Point defects in crystals that contain boron: change in volume per atom, density of states near the Fermi level and distance to the site's neighbours

We tabulate the change in volume per atom, density of states near the Fermi level and distance to the site's neighbours for 20 point defects in crystals that contain boron. Every entry was calculated. The method is PBEsol, and the program is the unnamed code.

| crystal | crystal structure | defect | change in volume (%) | DOS within 0.4 eV of the Fermi level (states/eV per atom) | mean distance to neighbours (Å) |
|---|---|---|---|---|---|
| B13C2 | R-3m | 7.69% N | −4.54 | 0.07 | 1.80 |
| NaPt3B | P6/mmm | 16.7% Se | 4.53 | 0.30 | 2.35 |
| AgBF5 | P4/n | 5% O | −0.96 | 0.27 | 1.92 |
| VMoB4 | Pmmm | Nb-doped, cell of 24 atoms | 2.18 | 0.45 | 2.38 |
| Fe2B | I4/mcm | Ni-doped, cell of 24 atoms | 0.08 | 0.84 | 2.46 |
| ZrB2 | P6/mmm | V-doped, cell of 24 atoms | −2.72 | 0.18 | 2.46 |
| HfB2 | P6/mmm | S-doped, cell of 54 atoms | 1.09 | 0.17 | 1.98 |
| ThB2C | R-3m | N-doped, cell of 24 atoms | −1.25 | 0.30 | 1.44 |
| Ta3B4 | Immm | F-doped, cell of 35 atoms | 1.32 | 0.27 | 2.16 |
| Ta3V3B4 | P2/m | 12.5% N | −0.94 | 0.33 | 2.16 |
| Ru2B3 | P6_3/mmc | Ag-doped, cell of 40 atoms | 1.17 | 0.23 | 2.26 |
| ThOs2B2 | Fddd | 12.5% Ir | −0.01 | 0.39 | 2.14 |
| Mo5SiB2 | I4/mcm | 10% Cr | −2.15 | 0.66 | 2.32 |
| AlMoB | Cmcm | 25% W | 0.02 | 0.22 | 2.35 |
| ThRu2B2 | Fddd | 12.5% Fe | −1.85 | 0.39 | 2.00 |
| WB3 | R-3m | P-doped, cell of 32 atoms | 2.57 | 0.16 | 1.88 |
| MgB2 | P6/mmm | Ga-doped, cell of 72 atoms | 2.08 | 0.23 | 2.01 |
| MoB2 | P6_3/mmc | 3.12% C | −0.33 | 0.30 | 1.68 |
| FeCoB | Ima2 | 12.5% C | −0.28 | 0.83 | 2.11 |
| YB6 | Pm-3m | Al-doped, cell of 28 atoms | 6.74 | 0.14 | 2.02 |

Al-doped YB6 has the largest change in volume per atom in the table, at 6.74 %. B13C2 with 7.69% N has the smallest, at −4.54 %. The distance to the site's neighbours does not follow the change in volume per atom in any clear way here.